Below are the calculated density of states near the Fermi level, band gap, density and formation energy of 7 crystals of four elements. All values come from r2SCAN+rVV10 calculations in the unnamed code.

| crystal | DOS within 0.2 eV of the Fermi level (states/eV per atom) | band gap (eV) | density (g/cm³) | formation energy (eV/atom) |
|---|---|---|---|---|
| CuGeAsSe (R3m) | 0.1 | 0.0 | 5.6 | -0.182 |
| InPbAsI2 (P-6m2) | 0.0 | 0.0 | 5.2 | -0.463 |
| SiGe4Sn2Pb (Pm) | 0.1 | 0.0 | 5.8 | 0.156 |
| AuPtSn6Bi2 (C2) | 0.4 | 0.0 | 9.9 | -0.088 |
| Ti2Nb2CN3 (P4mm) | 0.4 | 0.0 | 6.8 | -1.461 |
| ZrNbPb2O6 (Fm-3m) | 0.4 | 0.0 | 8.4 | -2.458 |
| HfSnTe2Se2 (P3m1) | 0.1 | 0.0 | 6.8 | -0.751 |

Crystals with a higher density mostly have a higher density of states near the Fermi level as well.